For 11 crystals of three elements, the table gives the minimum direct gap and effective electron mass as WC calculations in FLEUR yield them. All calculations start from structures that LDA had already relaxed. The calculations play no part in the mean atomic mass, which the formula already gives.

```
crystal,structure,minimum direct gap (eV),mean atomic mass (u),electron mass (mₑ)
Na2Cd3Te4,P-43m,1.0,99.3,0.10
Zn6SnO8,Fm-3m,1.2,42.6,0.21
CdPbTe2,P3m1,1.3,143.7,0.30
Na2Mg3Te4,P-43m,2.2,69.9,0.18
SiCO4,Cmmm,2.2,17.3,0.48
Al3AsP2,P3m1,2.4,36.3,0.31
Na3ICl2,P-6m2,2.6,44.5,0.37
ZrTiO4,I-4m2,2.6,33.8,0.72
CsKO,half-Heusler,2.6,62.7,0.36
MgSnO3,R-3,3.1,38.2,0.30
MgSiO3,R-3,6.5,20.1,0.40
```

Na2Cd3Te4 has the smallest effective electron mass of the set and ZrTiO4 the largest, with 0.10 mₑ and 0.72 mₑ. A larger effective electron mass usually goes with a lower mean atomic mass, although the trend is not strict. CsKO and MgSnO3 run against this trend: CsKO has the larger effective electron mass (0.36 mₑ against 0.30 mₑ), yet its mean atomic mass is higher, 62.7 u against 38.2 u.